# Crystals that contain silver: volume per atom, minimum direct gap and density

For 11 crystals that contain silver, the volume per atom, minimum direct gap and density were calculated with MS2. The calculations were done in GPAW. The table shows the results. The mean atomic mass depends only on the chemical formula. It is therefore not a calculated property.

```
crystal        structure  mean atomic mass (u)  volume per atom (Å³)  minimum direct gap (eV)  density (g/cm³)
CuAgCl2              R3m                 60.58                 22.30                     0.40             4.51
LiAgS       half-Heusler                 48.96                 17.75                     0.71             4.58
CuAgBr2            P-4m2                 82.81                 26.10                     0.57             5.27
AlGaAg2Se4           I-4                 78.54                 24.57                     1.12             5.31
InAgO2              R-3m                 63.67                 14.68                     1.25             7.20
Ag2SiF6            Fm-3m                 39.76                 12.64                     2.76             5.22
Ag3Cl2F           I4/mmm                 68.92                 19.24                     2.10             5.95
CuAgCl2            P-4m2                 60.58                 22.62                     0.39             4.45
LaAgO2              R-3m                 69.69                 19.26                     3.03             6.01
AgCl           rock salt                 71.66                 21.25                     3.27             5.60
LuAgO2              R-3m                 78.71                 15.47                     2.95             8.45
```

In most cases, a higher density goes with a larger minimum direct gap. One exception can be seen when InAgO2 is compared with AgCl. InAgO2 has the higher density, 7.20 g/cm³ against 5.60 g/cm³. But its minimum direct gap is smaller, 1.25 eV against 3.27 eV. The tendency also fails for AlGaAg2Se4 and Ag2SiF6. AlGaAg2Se4 has a density of 5.31 g/cm³, while Ag2SiF6 has 5.22 g/cm³. So AlGaAg2Se4 has the higher density. Its minimum direct gap is smaller, though, with 1.12 eV against 2.76 eV for Ag2SiF6.